## Crystals of space group P4/mmm: calculated elastic constant C12 and elastic constant C33

Listed below are elastic constant C12 and elastic constant C33 for 11 crystals of space group P4/mmm. None of the values is measured, since all come from PET-OMat-S calculations in UPET 0.3.1.

```
crystal	C12 (GPa)	C33 (GPa)
MnFe2Ni2	2.5	243.09
CuRu2	11.0	369.24
Sr2MnHgO4	39.5	18.63
MgCuSbBr	51.0	142.50
Ba2ZrHfO6	101.1	297.64
Mn3Fe4Pt	132.5	173.58
Ti2Fe4SnC	146.0	262.60
CoPdSi2	151.4	207.71
TaNbNi6	180.4	265.41
Mn4Ni5Pt	193.8	193.86
FeNi7Pt6	241.4	296.23
```

The elastic constant C33 and the elastic constant C12 do not appear to be related in any clear way in these data. The mean elastic constant C12 is 189.2 GPa over the 3 crystals that contain platinum. Over all other crystals it is 85.4 GPa. A similar elastic constant C33 does not imply a similar elastic constant C12. Ba2ZrHfO6 and FeNi7Pt6 have elastic constants C33 of 297.64 GPa and 296.23 GPa but elastic constants C12 of 101.1 GPa and 241.4 GPa.